# Calculated volume per atom, maximum atomic spin moment and formation energy for crystals that contain iron

Each row holds one of 11 crystals that contain iron, with its volume per atom, maximum atomic spin moment and formation energy as calculated by PBE in VASP.

```
crystal     structure  volume per atom (Å³)  max. spin moment of an atom (μB)  formation energy (eV/atom)
AlFeN2O8           C2                 11.36                               3.9                       -0.65
Fe3Co2Pd       P4/mmm                 12.28                               2.9                       -0.04
Fe5Co8C4         Cmmm                  9.72                               2.9                        0.21
Fe2CoPd          Pmmm                 12.71                               2.8                        0.01
K2Fe21C6        Fm-3m                 10.68                               2.5                        0.42
LuTiFe11         Imm2                 12.80                               2.5                       -0.09
LaGaFe5          Pnma                 15.04                               2.4                       -0.03
Fe6BP              C2                 10.46                               2.3                       -0.28
LuFe2     cubic Laves                 15.20                               1.8                       -0.15
FeNiB2           Amm2                  8.01                               1.2                       -0.33
FeCuC            Fdd2                  9.43                               0.0                        0.22
```

K2Fe21C6 has the highest formation energy in the table, at 0.42 eV/atom, and AlFeN2O8 has the lowest, at -0.65 eV/atom. Across these crystals, the formation energy and the volume per atom do not relate in any obvious pattern. For the 3 crystals that contain carbon, the formation energy averages 0.28 eV/atom, compared with -0.20 eV/atom for the rest.